# Calculated outward shift of the neighbours, maximum shift of a host atom and defect formation energy of point defects in crystals that contain gallium

Calculated values of outward shift of the neighbours, maximum shift of a host atom and defect formation energy are tabulated for 13 point defects in crystals that contain gallium. The method is PET-OMat-S and the program UPET.

\begin{tabular}{lrrrrr}
\hline
crystal & crystal structure & defect & mean outward shift of neighbours (Å) & max. shift of a host atom (Å) & defect formation energy (eV) \\
\hline
Al7GaN8 & Pm & N vacancy (site 3 of 8), cell of 31 atoms & -0.007 & 0.02 & 4.619 \\
Al3Ga2In3N8 & P3m1 & Al-on-Ga antisite (site 2 of 2), cell of 48 atoms & -0.057 & 0.06 & -1.793 \\
NaGa4 & I4/mmm & Ga vacancy (4-fold site), cell of 24 atoms & 0.060 & 0.14 & 0.888 \\
GaIn3As2P2 & Amm2 & Ga-on-In antisite (site 2 of 2), cell of 32 atoms & -0.135 & 0.14 & -0.197 \\
SrGa2Au2 & P4/nmm & Au vacancy (4-fold site), cell of 29 atoms & -0.079 & 0.15 & 0.941 \\
Ga2In2SbAs3 & Pm & As-on-Ga antisite (next to 4 As), cell of 32 atoms & 0.110 & 0.16 & 1.452 \\
Ga2InP3 & Cmc2\_1 & In vacancy, cell of 23 atoms & -0.116 & 0.17 & 3.809 \\
AlGa2As3 & Imm2 & Ga vacancy, cell of 29 atoms & -0.191 & 0.20 & 3.296 \\
Sc5GaN6 & Amm2 & N vacancy (site 5 of 6), cell of 23 atoms & 0.055 & 0.30 & 2.417 \\
Y2AlGa2InN6 & P1 & Y vacancy (site 1 of 2), cell of 35 atoms & 0.198 & 0.32 & 8.505 \\
Ga2InSbN2 & Imm2 & Sb vacancy, cell of 29 atoms & -0.092 & 0.36 & -0.367 \\
Al2Ga2SbAs3 & R3m & As vacancy (site 3 of 3), cell of 31 atoms & -0.129 & 0.63 & 2.924 \\
AlGaIn2Sb4 & Pmm2 & Sb vacancy (next to 2 Al and 2 In), cell of 31 atoms & -0.090 & 0.69 & 2.353 \\
\hline
\end{tabular}

The largest maximum shift of a host atom belongs to the Sb vacancy in AlGaIn2Sb4 (0.69 Å) and the smallest to the N vacancy in Al7GaN8 (0.02 Å). The defect formation energy and the maximum shift of a host atom appear unrelated for these crystals. Averaged over the 4 crystals that contain antimony, the maximum shift of a host atom is 0.46 Å, against 0.17 Å for the rest. The defects are neutral, and their energies are for atoms exchanged with the pure elements.